**Crystals of space group Fd-3m that contain oxygen: lattice parameter a, minimum direct gap and elastic constant C11**

The table below lists 11 crystals of space group Fd-3m that contain oxygen with their lattice parameter a, minimum direct gap and elastic constant C11, all calculated with PBEsol in the unnamed code.

| crystal | a (Å) | minimum direct gap (eV) | C11 (GPa) |
|---|---|---|---|
| Hf2Sb2O7 | 10.536 | 2.160 | 277.4 |
| Sn2Sb2O7 | 10.516 | 2.261 | 277.2 |
| Lu2Zr2O7 | 10.348 | 2.260 | 321.5 |
| Lu2Hf2O7 | 10.325 | 2.478 | 331.6 |
| Lu2Sn2O7 | 10.290 | 2.711 | 336.1 |
| Sn2As2O7 | 10.229 | 2.357 | 309.4 |
| Ti2Sb2O7 | 10.155 | 1.928 | 306.6 |
| Sc2Zr2O7 | 10.147 | 1.744 | 332.9 |
| Lu2Ti2O7 | 9.963 | 2.626 | 365.1 |
| Lu2Ge2O7 | 9.817 | 3.635 | 397.9 |
| Si2Sb2O7 | 9.732 | 2.530 | 358.8 |

The largest lattice parameter a in the table belongs to Hf2Sb2O7 (10.536 Å), and the smallest to Si2Sb2O7 (9.732 Å). There is a tendency for a higher elastic constant C11 to come with a smaller lattice parameter a, with some exceptions. The trend does not hold for Lu2Hf2O7 and Ti2Sb2O7. The elastic constant C11 is 331.6 GPa for Lu2Hf2O7 and 306.6 GPa for Ti2Sb2O7, while the lattice parameter a is 10.325 Å for Lu2Hf2O7, which is larger than the 10.155 Å of Ti2Sb2O7. We can follow one group of the periodic table in the series Lu2Ti2O7 9.963 Å, Lu2Zr2O7 10.348 Å, Lu2Hf2O7 10.325 Å. The lattice parameter a shows no steady trend along it.